Point defects in crystals that contain magnesium: maximum gap near the Fermi level and maximum atomic spin moment

Each row of the table is one of 16 point defects in crystals that contain magnesium. The columns give the maximum gap near the Fermi level and maximum atomic spin moment from WC calculations. SIESTA 5.4.2 was used for all of them. The atomic positions and cells had already been relaxed with PBE.

| crystal | crystal structure | defect | max. gap near the Fermi level (eV) | max. spin moment of an atom (μB) |
|---|---|---|---|---|
| MgSbF5 | P2_1/c | Fe-doped, cell of 28 atoms | 2.17 | 3.662 |
| MgZnO2 | P3m1 | 5.56% N, +2.4% biaxial strain in the (0001) plane | 1.09 | 0.661 |
| MgZnAl4O8 | F-43m | H interstitial, cell of 29 atoms | 1.16 | 0.571 |
| MgZnSn2O6 | R3 | Sn vacancy (site 2 of 2), cell of 39 atoms | 1.45 | 0.562 |
| Mg2ZnO3 | Immm | 6.67% As | 0.98 | 0.501 |
| Mg2ZnCdO4 | P3m1 | Zn vacancy, cell of 31 atoms | 0.96 | 0.438 |
| MgGeO3 | R-3 | Ag-doped, cell of 40 atoms | 1.95 | 0.404 |
| Mg2As2O7 | C2/m | Si-doped, cell of 33 atoms | 2.88 | 0.395 |
| MgZnSe2 | P3m1 | Zn vacancy, cell of 35 atoms | 1.58 | 0.370 |
| MgZn2O3 | P3m1 | Au-doped, +0.75% biaxial strain in the (0001) plane, cell of 24 atoms | 0.46 | 0.363 |
| Mg4SiGeO8 | P3m1 | Mg vacancy (site 1 of 2), cell of 27 atoms | 3.52 | 0.356 |
| Mg7ZnO8 | P2/m | Mg vacancy (site 2 of 5), cell of 31 atoms | 3.54 | 0.278 |
| Sr2Li2Mg2O5 | P-3m1 | Sr vacancy, cell of 32 atoms | 3.60 | 0.229 |
| Ba2MgB6O12 | R-3 | Na-doped, cell of 42 atoms | 5.09 | 0.189 |
| Mg3ZnO4 | Cmmm | Mg vacancy (site 1 of 2), cell of 31 atoms | 3.10 | 0.184 |
| Na2MgSiO4 | Pc | Na vacancy (site 2 of 2), cell of 31 atoms | 3.74 | 0.144 |

Look at the maximum gap near the Fermi level and the maximum atomic spin moment side by side. Where the maximum gap near the Fermi level is larger, the maximum atomic spin moment is mostly smaller. One exception is Fe-doped MgSbF5 against Au-doped MgZn2O3. Fe-doped MgSbF5 has the larger maximum gap near the Fermi level (2.17 eV against 0.46 eV). Yet its maximum atomic spin moment is larger: 3.662 μB against 0.363 μB. The largest maximum atomic spin moment in the table is that of Fe-doped MgSbF5. The smallest is that of the Na vacancy in Na2MgSiO4.